Crystals of space group Pmm2 that contain arsenic and their density, density of states near the Fermi level, Fermi velocity and mean nearest-neighbour distance

The table below lists density, density of states near the Fermi level, Fermi velocity and mean nearest-neighbour distance for 6 crystals of space group Pmm2 that contain arsenic, all calculated at the PBEsol level with VASP.

```
crystal  density (g/cm³)  DOS within 0.2 eV of the Fermi level (states/eV per atom)  mean Fermi velocity (×10⁵ m/s)  mean nearest-neighbour distance (Å)
AlInAsN              5.3                                                        0.2                             7.3                                2.139
AgAsPI               6.2                                                        0.4                             7.0                                2.558
GaAuAsP              7.2                                                        0.4                             6.9                                2.370
InBAsN               5.7                                                        0.3                             6.5                                1.895
TaWAs2              13.0                                                        0.4                             4.4                                2.568
NbMoAs2              8.5                                                        0.4                             4.0                                2.564
```

Ranked by mean nearest-neighbour distance, TaWAs2 stands at the top with 2.568 Å and InBAsN at the bottom with 1.895 Å. In general, the density is higher where the mean nearest-neighbour distance is larger, with some exceptions. The trend does not hold for AlInAsN and InBAsN. Although AlInAsN has the larger mean nearest-neighbour distance (2.139 Å against 1.895 Å), its density is lower: 5.3 g/cm³ against 5.7 g/cm³. Close in mean nearest-neighbour distance, at 2.558 Å and 2.568 Å, AgAsPI and TaWAs2 still lie well apart in density, with 6.2 g/cm³ and 13.0 g/cm³.